For 6 crystals that contain zirconium, the table gives the Fermi velocities as calculated with PBE. The calculations were run in PySCF. The calculations start from structures that were relaxed earlier with PBEsol. The mean atomic mass in the table is not a result of the calculations. It follows directly from the chemical formula.

```
crystal           mean Fermi velocity (×10⁵ m/s)  mean atomic mass (u)
ZrSe2 (fluorite)                           3.547                 83.06
ZrGe (rock salt)                           4.723                 81.93
ZrWN2 (P4/mmm)                             6.283                 75.77
ZrN (rock salt)                           10.546                 52.62
ZrNbC2 (P4/mmm)                            6.805                 52.04
LiZr (P4/nmm)                              2.572                 49.08
```

The Fermi velocity ranges from 2.572 ×10⁵ m/s for LiZr to 10.546 ×10⁵ m/s for ZrN. Knowing the mean atomic mass of a crystal in this set says little about its Fermi velocity. Compare ZrN and ZrNbC2: the mean atomic mass is nearly equal (52.62 u and 52.04 u), yet the Fermi velocity differs clearly (10.546 ×10⁵ m/s and 6.805 ×10⁵ m/s).